## Results for crystals of space group F-43m: mean nearest-neighbour distance and density of states near the Fermi level

For 11 crystals of space group F-43m, the table shows mean nearest-neighbour distance and density of states near the Fermi level. These are results of r2SCAN+rVV10 calculations run in VASP. Mean atomic mass is not a calculated result. It follows from the formula.

| crystal | mean nearest-neighbour distance (Å) | DOS within 0.2 eV of the Fermi level (states/eV per atom) | mean atomic mass (u) |
|---|---|---|---|
| ZrNi4Sn | 2.5573 | 0.9 | 74 |
| ZrInNi4 | 2.5570 | 0.8 | 73 |
| TiCu4Ir | 2.4934 | 0.8 | 82 |
| ZrZnNi4 | 2.4912 | 0.6 | 65 |
| ZrNi4Cu | 2.4724 | 0.6 | 65 |
| Ni2CuSn | 2.5606 | 0.5 | 75 |
| Na2LiPb | 3.1839 | 0.5 | 65 |
| InCuAgPd | 2.7418 | 0.3 | 98 |
| HfTlIrRu | 2.8020 | 0.1 | 169 |
| Na2CdPb | 3.1767 | 0.1 | 91 |
| HfInIrRu | 2.7792 | 0.1 | 147 |

The smallest mean nearest-neighbour distance is that of ZrNi4Cu, 2.4724 Å. The largest is that of Na2LiPb, 3.1839 Å. A larger mean nearest-neighbour distance tends to go with a lower density of states near the Fermi level, though not in every case. One exception: ZrNi4Sn has a larger mean nearest-neighbour distance than ZrNi4Cu, 2.5573 Å against 2.4724 Å, but a higher density of states near the Fermi level, 0.9 states/eV per atom against 0.6 states/eV per atom. Na2LiPb and Na2CdPb have nearly the same mean nearest-neighbour distance (3.1839 Å and 3.1767 Å) but clearly different density of states near the Fermi level: 0.5 states/eV per atom against 0.1 states/eV per atom.

These calculations say nothing about whether each crystal can be made. Some have only ever existed on paper.